The lattice parameter c, density and band gap of 11 crystals of space group I-42d appear in the table that follows. They come from calculations with PBE+D3(BJ), carried out in VASP 6.6.1. The mean atomic mass listed here is fixed by the formula and is not part of the computed data.

```json
[
  {"crystal": "MgIn2Se4", "mean atomic mass (u)": 81.4, "c (Å)": 8.4097, "density (g/cm³)": 5.2, "band gap (eV)": 1.1},
  {"crystal": "AlCuO2", "mean atomic mass (u)": 30.6, "c (Å)": 8.4916, "density (g/cm³)": 4.6, "band gap (eV)": 0.0},
  {"crystal": "SiSe2", "mean atomic mass (u)": 62.0, "c (Å)": 9.2701, "density (g/cm³)": 4.1, "band gap (eV)": 2.2},
  {"crystal": "ZnCl2", "mean atomic mass (u)": 45.4, "c (Å)": 10.3442, "density (g/cm³)": 3.1, "band gap (eV)": 4.0},
  {"crystal": "AlCuS2", "mean atomic mass (u)": 38.7, "c (Å)": 10.4264, "density (g/cm³)": 3.5, "band gap (eV)": 1.9},
  {"crystal": "SnS2", "mean atomic mass (u)": 60.9, "c (Å)": 10.4832, "density (g/cm³)": 3.8, "band gap (eV)": 1.6},
  {"crystal": "AlCuSe2", "mean atomic mass (u)": 62.1, "c (Å)": 11.0117, "density (g/cm³)": 4.8, "band gap (eV)": 1.1},
  {"crystal": "GaCuSe2", "mean atomic mass (u)": 72.8, "c (Å)": 11.1126, "density (g/cm³)": 5.5, "band gap (eV)": 0.2},
  {"crystal": "NaS2", "mean atomic mass (u)": 29.0, "c (Å)": 11.5284, "density (g/cm³)": 2.3, "band gap (eV)": 2.0},
  {"crystal": "AlCuTe2", "mean atomic mass (u)": 86.4, "c (Å)": 11.9381, "density (g/cm³)": 5.3, "band gap (eV)": 1.2},
  {"crystal": "CdSnSb2", "mean atomic mass (u)": 118.7, "c (Å)": 12.9212, "density (g/cm³)": 5.7, "band gap (eV)": 0.0}
]
```

The density and the band gap broadly move in opposite directions: the crystals with a higher density are, for the most part, those with a smaller band gap. Compare AlCuTe2 with AlCuO2: AlCuTe2 has the higher density, 5.3 g/cm³ as against 4.6 g/cm³, and yet its band gap (1.2 eV) is larger than that of AlCuO2 (0.0 eV).